We calculated the mean nearest-neighbour distance, density and formation energy of 10 crystals of two elements with PET-OMat-S, using UPET 0.3.1. The results are collected in the table.

| crystal | mean nearest-neighbour distance (Å) | density (g/cm³) | formation energy (eV/atom) |
|---|---|---|---|
| MnCo (WC type) | 2.4335 | 9.11 | 0.0238 |
| Cu2Rh (CdI2 type) | 2.5734 | 9.97 | 0.0398 |
| CdCu2 (P6_3/mmc) | 2.6245 | 8.97 | 0.0104 |
| AgRu3 (I4/mmm) | 2.7119 | 11.71 | 0.5484 |
| WMo (Cmme) | 2.7420 | 14.53 | -0.0028 |
| Li3Ag2 (P4/mmm) | 2.7623 | 4.72 | -0.1930 |
| TiAl (P-3m1) | 2.8002 | 3.69 | -0.1483 |
| TaW (I4_1/amd) | 2.8094 | 17.74 | -0.0597 |
| Au3Pd2 (C2/m) | 2.8385 | 15.87 | -0.0997 |
| TmMg (CsCl type) | 3.2448 | 6.10 | -0.0564 |

On the whole, the mean nearest-neighbour distance tended to be smaller where the formation energy was higher. TmMg and Li3Ag2 went against the tendency. The formation energy was higher for TmMg (-0.0564 eV/atom) than for Li3Ag2 (-0.1930 eV/atom), while the mean nearest-neighbour distance of TmMg (3.2448 Å) was larger than that of Li3Ag2 (2.7623 Å). We saw the same kind of deviation for AgRu3 and MnCo. Here AgRu3 showed the higher formation energy (0.5484 eV/atom, compared with 0.0238 eV/atom for MnCo), but the mean nearest-neighbour distance computed for AgRu3, 2.7119 Å, was larger than the 2.4335 Å computed for MnCo. The mean nearest-neighbour distance was largest for TmMg (3.2448 Å) and smallest for MnCo (2.4335 Å).